For 9 films with (100) faces that contain oxygen I have put together the electron affinity, band gap, mean nearest-neighbour distance and surface energy below. None of these numbers are measured. They come from r2SCAN calculations run in the unnamed code.

| crystal | crystal structure | film | electron affinity (eV) | band gap (eV) | mean nearest-neighbour distance (Å) | surface energy (J/m²) |
|---|---|---|---|---|---|---|
| Pb3O4(100) | Pbam | 17.0 Å | 4.71 | 1.530 | 2.2204 | 0.32 |
| LaTaO4(100) | I-4m2 | 4.0 Å | 2.22 | 4.613 | 1.9686 | 0.52 |
| LaTaSi2O8(100) | I-4m2 | 6.9 Å | 3.87 | 3.554 | 1.7242 | 0.58 |
| Bi2SO2(100) | Pnnm | 5.7 Å | 3.91 | 1.500 | 2.2799 | 0.58 |
| SiO2(100) | P4_32_12 | 7.5 Å | 1.76 | 6.506 | 1.6135 | 0.63 |
| TiO2(100) | C2/m | 17.3 Å | 4.61 | 3.171 | 1.8428 | 0.92 |
| HfO2(100) | P4_2/nmc | 10.8 Å | 1.68 | 4.367 | 2.0257 | 1.27 |
| ZrO2(100) | Pca2_1 | 13.1 Å | 3.49 | 4.054 | 2.0214 | 1.49 |
| SiGeN2O(100) | P2_1 | 19.1 Å | 3.34 | 3.657 | 1.6827 | 1.83 |

Of the crystals in the table, Pb3O4(100) has the largest electron affinity (4.71 eV) and HfO2(100) the smallest electron affinity (1.68 eV). As a rough guide, the crystals whose electron affinity is larger are mostly the ones whose band gap is smaller. An example that does not fit is Pb3O4(100), whose electron affinity of 4.71 eV is larger than the 3.91 eV of Bi2SO2(100), while its band gap, at 1.530 eV, is larger than the 1.500 eV of Bi2SO2(100). Although LaTaSi2O8(100) and Bi2SO2(100) hardly differ in electron affinity (3.87 eV, 3.91 eV), they differ clearly in band gap (3.554 eV, 1.500 eV).